**Crystals that contain mercury and their calculated mean nearest-neighbour distance, maximum zone-centre phonon frequency without LO shift and band gap**

The table below lists the mean nearest-neighbour distance, maximum zone-centre phonon frequency without LO shift and band gap of 7 crystals that contain mercury, calculated with PBE in ABINIT.

\begin{tabular}{lrrrr}
\hline
crystal & structure & mean nearest-neighbour distance (Å) & max. phonon at Γ, no LO shift (cm⁻¹) & band gap (eV) \\
\hline
HgF2 & fluorite & 2.44 & 222.21 & 0.95 \\
ZnHgS2 & P3m1 & 2.42 & 307.47 & 0.37 \\
AlInHg & half-Heusler & 2.91 & 140.07 & 0.00 \\
ZnHgSe2 & P3m1 & 2.55 & 193.62 & 0.00 \\
CdHgSeS & P3m1 & 2.61 & 240.41 & 0.00 \\
MgHgTeSe & R3m & 2.72 & 231.67 & 0.20 \\
HgTe & zinc blende & 2.88 & 97.97 & 0.00 \\
\hline
\end{tabular}

A tendency can be observed for the maximum zone-centre phonon frequency without LO shift to be lower in crystals whose mean nearest-neighbour distance is larger, though not without exceptions. The tendency does not hold for CdHgSeS and HgF2. The mean nearest-neighbour distance is 2.61 Å for CdHgSeS and 2.44 Å for HgF2, but the maximum zone-centre phonon frequency without LO shift of CdHgSeS, 240.41 cm⁻¹, is higher than the 222.21 cm⁻¹ of HgF2. The maximum zone-centre phonon frequency without LO shift ranges from 97.97 cm⁻¹ for HgTe to 307.47 cm⁻¹ for ZnHgS2.